# Density and volume per atom across crystals that contain tungsten

This table gives density and volume per atom for 9 crystals that contain tungsten. Calculations done in SIESTA at the vdW-DF-C09 level. Not computed: mean atomic mass. It is fixed by the formula.

```
crystal,structure,mean atomic mass (u),density (g/cm³),volume per atom (Å³)
TiWO4,Cmmm,49,7.6,10.8
ZnCu2WO4,P4/mmm,55,9.0,10.1
W3Mo5N8,P-3m1,71,11.9,10.0
WSnS4,P-6m2,72,6.1,19.4
WS2,P6_3/mmc,83,7.9,17.4
ZrWN,Cm,96,11.7,13.6
WC,R3m,98,15.6,10.4
VWTe2SeS,P3m1,100,7.7,21.5
TiWTe2Se2,P-6m2,107,7.8,22.8
```

The volume per atom of TiWTe2Se2 is the largest here, 22.8 Å³. That of W3Mo5N8 is the smallest, 10.0 Å³. Trend: larger volume per atom, higher mean atomic mass. It holds for most rows, not all. Not all pairs follow. For WSnS4, volume per atom is 19.4 Å³ and mean atomic mass is 72 u. For WC, volume per atom is 10.4 Å³ and mean atomic mass is 98 u. So the larger volume per atom comes with the lower mean atomic mass here.